For 6 crystals of space group Cmmm, the formation energy and mean nearest-neighbour distance were calculated with HSE06 using VASP. The results are collected in the following table.

| crystal | formation energy (eV/atom) | mean nearest-neighbour distance (Å) |
|---|---|---|
| YAlIn2N4 | -0.5814 | 2.1975 |
| ScAlIn2N4 | -0.6077 | 2.1831 |
| Zn2PbO4 | -1.2005 | 1.9818 |
| Zn2SnO4 | -1.5764 | 1.9648 |
| Zn2GeO4 | -1.5584 | 1.8869 |
| Zn2SiO4 | -1.9384 | 1.8125 |

The largest mean nearest-neighbour distance in the table belongs to YAlIn2N4 (2.1975 Å), the smallest to Zn2SiO4 (1.8125 Å). There is a general tendency for the formation energy to be higher in crystals with a larger mean nearest-neighbour distance. One departure from the trend concerns Zn2SnO4 and Zn2GeO4. With a mean nearest-neighbour distance of 1.9648 Å, Zn2SnO4 lies above Zn2GeO4 at 1.8869 Å, but its formation energy, -1.5764 eV/atom, is lower than that of Zn2GeO4, -1.5584 eV/atom.